### Work function and density of states near the Fermi level in a set of films with (001) faces that contain silicon

Here are work function and density of states near the Fermi level for 7 films with (001) faces that contain silicon. Every value was calculated with PBE, using VASP. For the structures themselves, a prior relaxation with PBEsol was used.

| crystal | crystal structure | film | work function (eV) | DOS within 0.2 eV of the Fermi level (states/eV per atom) |
|---|---|---|---|---|
| NiSi(001) | P2_13 | 8.9 Å | 4.7 | 0.3 |
| HfSi2(001) | Cmcm | 5.5 Å | 4.3 | 0.4 |
| Ta3Si4Ge2(001) | – | 13 Å, Si at the surface | 4.2 | 0.6 |
| Ta2MoSi6(001) | C222 | 19.6 Å | 4.0 | 0.5 |
| TiSiGe(001) | C2/c | 4.3 Å | 3.9 | 0.8 |
| Ti2SiGe3(001) | P2/c | 8.7 Å | 3.9 | 0.7 |
| FeMoSi2(001) | – | 9 Å, Mo at the surface | 3.8 | 0.9 |

The largest work function in the table belongs to NiSi(001) at 4.7 eV, and the smallest to FeMoSi2(001) at 3.8 eV. By and large, the density of states near the Fermi level is lower for crystals whose work function is larger. Against the tendency, Ta3Si4Ge2(001) and Ta2MoSi6(001) stand the other way round in density of states near the Fermi level: Ta3Si4Ge2(001) has the larger work function (4.2 eV vs. 4.0 eV), but a density of states near the Fermi level of 0.6 states/eV per atom, which is higher than 0.5 states/eV per atom.